The table lists the formation energy, density and volume per atom of 11 crystals that contain germanium, as calculated with LDA in CP2K. The mean atomic mass given in the table is derived from the formula, not from the calculations.

| crystal | mean atomic mass (u) | formation energy (eV/atom) | density (g/cm³) | volume per atom (Å³) |
|---|---|---|---|---|
| ZrSiGe2 (Pmm2) | 66.14 | 0.190 | 5.74 | 19.13 |
| Ge5Pb (P2_1) | 95.06 | 0.186 | 7.24 | 21.81 |
| SiGe2Pb (Cm) | 95.14 | 0.172 | 6.44 | 24.52 |
| Ge5Sn (P2_1) | 80.31 | 0.143 | 6.26 | 21.30 |
| Si5Ge3 (P-4m2) | 44.79 | 0.016 | 3.66 | 20.32 |
| GeBi2Te4 (I-4m2) | 143.00 | -0.001 | 7.40 | 32.08 |
| Si3GeC4 (P3m1) | 25.62 | -0.088 | 4.09 | 10.41 |
| TiNiSi2Ge2 (C2) | 51.33 | -0.111 | 6.17 | 13.81 |
| Na6GeSe (P-6m2) | 36.19 | -0.366 | 2.38 | 25.26 |
| Sc2GeSb2Te7 (P3m1) | 108.27 | -0.589 | 6.22 | 28.89 |
| MgSi2GeN4 (I-4) | 26.14 | -0.945 | 3.89 | 11.17 |

Of all entries, the density is highest for GeBi2Te4 (7.40 g/cm³) and lowest for Na6GeSe (2.38 g/cm³). Crystals with a higher density tend to have a higher mean atomic mass as well. An exception is formed by Ge5Pb and Sc2GeSb2Te7: the density of Ge5Pb (7.24 g/cm³) is higher than that of Sc2GeSb2Te7 (6.22 g/cm³), yet its mean atomic mass (95.06 u) is lower than that of Sc2GeSb2Te7 (108.27 u). Sc2GeSb2Te7 is the less dense of the two, although its atoms are heavier. This is explained by the room they take up: the volume per atom is 28.89 Å³ for Sc2GeSb2Te7 against 21.81 Å³ for Ge5Pb. Since density is the mean atomic mass divided by the volume per atom, the larger volume outweighs the heavier atoms. The density of TiNiSi2Ge2 (6.17 g/cm³) is nearly the same as that of Sc2GeSb2Te7 (6.22 g/cm³), but the mean atomic mass differs clearly: 51.33 u against 108.27 u. The volumes calculated with LDA are as a rule slightly smaller than measured, which makes the densities slightly too high.